**Calculated formation energy and density of states near the Fermi level for crystals of four elements**

Below you will find formation energy and density of states near the Fermi level of 10 crystals of four elements. The numbers come from SCAN calculations run in VASP. The mean atomic mass in the table is not a calculated result. It follows directly from the formula.

```
crystal	mean atomic mass (u)	formation energy (eV/atom)	DOS within 0.2 eV of the Fermi level (states/eV per atom)
LaTiAl2O6 (P-3m1)	33.7	-3.22	0.32
HfNbCN (P4/mmm)	74.4	-1.29	0.34
Sc3Al3Ga2Pt (P-62m)	61.1	-1.01	0.25
Ti4InSnC2 (P-6m2)	56.1	-0.85	0.35
MgTi4InC2 (P-6m2)	44.3	-0.70	0.53
Zr2HfMoSi4 (Pm)	71.2	-0.68	0.45
Ni2PdRuGe4 (Pm)	76.9	-0.38	0.31
W2MoSi4Ge2 (Fmm2)	80.1	-0.21	0.08
WMoSi2Ge2 (Cm)	80.2	-0.20	0.08
ZnBePb2As4 (I-42m)	98.6	-0.08	0.06
```

In most cases a higher mean atomic mass goes along with a lower density of states near the Fermi level. Compare Zr2HfMoSi4 with LaTiAl2O6: Zr2HfMoSi4 has the higher mean atomic mass, 71.2 u against 33.7 u, and still its density of states near the Fermi level is higher, 0.45 states/eV per atom against 0.32 states/eV per atom. The 3 crystals that contain carbon have a mean density of states near the Fermi level of 0.41 states/eV per atom, against 0.22 states/eV per atom for the rest. For density of states near the Fermi level, the range runs from 0.06 states/eV per atom for ZnBePb2As4 up to 0.53 states/eV per atom for MgTi4InC2.